Calculated values of volume per atom, width of the top valence band and minimum direct gap are given below for 6 crystals that contain zirconium. All were obtained with r2SCAN in the unnamed code.

```
crystal         structure  volume per atom (Å³)  top valence band width (eV)  minimum direct gap (eV)
BaZrO3   cubic perovskite                  14.9                         0.90                      4.0
ZrO2               P2_1/c                  11.8                         0.69                      4.2
ZrO2               Pca2_1                  11.4                         0.83                      4.5
ZrO2             P4_2/nmc                  11.3                         0.89                      4.7
ZrO2             fluorite                  11.0                         1.67                      4.3
ZrSiO4           I4_1/amd                  10.9                         0.87                      5.5
```

The volume per atom and the minimum direct gap tend to move in opposite directions, a larger volume per atom usually being accompanied by a smaller minimum direct gap. The tendency does not hold for ZrO2 (Pca2_1) compared with ZrO2 (fluorite). With volume per atom values of 11.4 Å³ and 11.0 Å³, their minimum direct gaps are 4.5 eV and 4.3 eV, so the minimum direct gap of ZrO2 (Pca2_1) is larger.